This table summarizes Young's modulus, elastic constant C44 and density of states near the Fermi level of 7 crystals that contain germanium, as computed at the LDA level with SIESTA.

| crystal | structure | Young's modulus (GPa) | C44 (GPa) | DOS within 0.2 eV of the Fermi level (states/eV per atom) |
|---|---|---|---|---|
| SiGe | R-3m | 134 | 49.52 | 0.445 |
| CdGeSe | P3m1 | 68 | 41.10 | 0.330 |
| GeSn | zinc blende | 82 | 41.07 | 0.037 |
| HfTaGe2 | P4/mmm | 175 | 32.14 | 0.486 |
| NbGe | rock salt | 172 | 27.57 | 0.723 |
| SrGeS3 | cubic perovskite | 84 | 23.34 | 0.480 |
| GeTeSe | P3m1 | 27 | 12.19 | 0.593 |

Densities of states near the Fermi level range from 0.037 states/eV per atom for GeSn to 0.723 states/eV per atom for NbGe. Crystals with a higher density of states near the Fermi level tend to have a lower elastic constant C44. This does not hold for SiGe and GeSn: SiGe has the higher density of states near the Fermi level (0.445 states/eV per atom against 0.037 states/eV per atom), but its elastic constant C44 is higher (49.52 GPa against 41.07 GPa).